Computed maximum shift of a host atom and outward shift of the neighbours for point defects in crystals that contain copper

The table below lists the maximum shift of a host atom and outward shift of the neighbours of 9 point defects in crystals that contain copper, all calculated with MACE-MPA-0 in MACE.

```
crystal     crystal structure                                                defect  max. shift of a host atom (Å)  mean outward shift of neighbours (Å)
Cu2ZnSnSe4              I-42m                   Cu-on-Sn antisite, cell of 32 atoms                           0.19                                −0.185
Zn8Cu5                  I-43m           Zn vacancy (11-fold site), cell of 25 atoms                           0.44                                −0.094
Al2Cu                    Cmcm  Al vacancy (next to 8 Al and 4 Cu), cell of 35 atoms                           0.26                                −0.076
ScCuSi                  P-62m                   Cu-on-Sc antisite, cell of 27 atoms                           0.15                                −0.032
Cu3Pt              Cu3Au type                          Cu vacancy, cell of 31 atoms                           0.03                                −0.024
TaCu3Se4                P-43m                          Cu vacancy, cell of 31 atoms                           0.06                                 0.008
Hf2CuSb3                P-4m2            Sb vacancy (5-fold site), cell of 23 atoms                           0.11                                 0.012
ZrCuSiAs               P4/nmm                   Zr-on-Si antisite, cell of 32 atoms                           0.11                                 0.101
Cu3SbSe4               Pmn2_1            Se vacancy (site 2 of 3), cell of 31 atoms                           0.62                                 0.395
```

Looking down the outward shift of the neighbours column, the largest value belongs to the Se vacancy in Cu3SbSe4 (0.395 Å) and the smallest to the Cu-on-Sn antisite in Cu2ZnSnSe4 (−0.185 Å). We looked for a connection between the maximum shift of a host atom and the outward shift of the neighbours in these data, but there is no clear one.